## Point defects in crystals that contain zirconium: maximum atomic spin moment and maximum gap near the Fermi level

Each of the 14 point defects in crystals that contain zirconium in the table was calculated with PBEsol in SIESTA 5.4.2, and the rows give the resulting maximum atomic spin moment and maximum gap near the Fermi level. The geometries come from a prior relaxation with r2SCAN, a method other than the one used for the properties.

```
crystal      crystal structure                                      defect  max. spin moment of an atom (μB)  max. gap near the Fermi level (eV)
Zr3HfO8                  P-42m                                     16.7% Y                             0.068                                4.02
ZrGeO4                  I4_1/a                  Sc-doped, cell of 24 atoms                             0.089                                3.78
ZrHfGe2O8                  I-4                  In-doped, cell of 24 atoms                             0.109                                3.95
ZrO2                  P4_2/nmc                  Cd-doped, cell of 48 atoms                             0.191                                3.77
La4Zr3HfO14               R-3m                   F-doped, cell of 44 atoms                             0.216                                2.80
NaLaZr2O6                 Imm2                La vacancy, cell of 39 atoms                             0.268                                3.61
Ba4Zr3O10               I4/mmm                  Cs-doped, cell of 34 atoms                             0.315                                2.94
Sr2ZrTiO6                 I4/m         Zr-on-Sr antisite, cell of 40 atoms                             0.540                                2.85
Y2Zr2O7                  Fd-3m                Zr vacancy, cell of 43 atoms                             0.611                                2.14
ZrHfO4                   I-4m2                Zr vacancy, cell of 29 atoms                             0.657                                3.44
ZrHf3O8                   Amm2  Hf vacancy (site 1 of 2), cell of 23 atoms                             0.695                                2.92
Zr3SiO8                  P-43m                Si vacancy, cell of 47 atoms                             0.704                                3.13
Cs2ZrI6                  Fm-3m                  Ta-doped, cell of 36 atoms                             0.813                                1.29
BaNaZrNbO6               F-43m            O interstitial, cell of 31 atoms                             1.344                                0.63
```

In most pairs of crystals, the one with the larger maximum gap near the Fermi level has the smaller maximum atomic spin moment. Compare the Zr vacancy in ZrHfO4 with F-doped La4Zr3HfO14: although the Zr vacancy in ZrHfO4 has the larger maximum gap near the Fermi level, 3.44 eV as opposed to 2.80 eV, its maximum atomic spin moment (0.657 μB) is larger than that of F-doped La4Zr3HfO14 (0.216 μB). A further exception is the Si vacancy in Zr3SiO8: its maximum gap near the Fermi level of 3.13 eV is larger than that of the Zr-on-Sr antisite in Sr2ZrTiO6 (2.85 eV), yet its maximum atomic spin moment of 0.704 μB is larger than that of the Zr-on-Sr antisite in Sr2ZrTiO6, which is 0.540 μB. The largest maximum atomic spin moment in this set belongs to the O interstitial in BaNaZrNbO6 (1.344 μB) and the smallest to Zr3HfO8 with 16.7% Y (0.068 μB).